For 7 crystals of 5 elements we calculated the mean nearest-neighbour distance and transverse speed of sound with PBEsol in VASP, and the results are gathered in the table below.

```
crystal        structure  mean nearest-neighbour distance (Å)  transverse speed of sound (km/s)
Cs2CdSeSO6           R3m                                 1.97                               1.9
Al3In3SbAs3P2       P31m                                 2.49                               2.6
Zn3Al3AsP2S3          Cm                                 2.33                               3.4
Mg3SiGe2P3N3        P31m                                 1.98                               3.6
AlGaIn2Bi2As2       Pmm2                                 2.61                               1.9
ZrSiGeSnO8            Pm                                 1.90                               4.4
AlGa2BP2N2            Pm                                 1.86                               4.4
```

- Looking at the mean nearest-neighbour distance, the values span from 1.86 Å for AlGa2BP2N2 to 2.61 Å for AlGaIn2Bi2As2.
- The mean nearest-neighbour distance and the transverse speed of sound broadly move in opposite directions here, with a larger mean nearest-neighbour distance typically paired with a lower transverse speed of sound.
- The tendency does not hold for Zn3Al3AsP2S3 and Cs2CdSeSO6. Although the mean nearest-neighbour distance of Zn3Al3AsP2S3 is larger (2.33 Å against 1.97 Å), its transverse speed of sound is higher than that of Cs2CdSeSO6 (3.4 km/s against 1.9 km/s).
- Cs2CdSeSO6 and Mg3SiGe2P3N3 match closely in mean nearest-neighbour distance (1.97 Å versus 1.98 Å) but are well apart in transverse speed of sound, where Cs2CdSeSO6 has 1.9 km/s and Mg3SiGe2P3N3 has 3.6 km/s.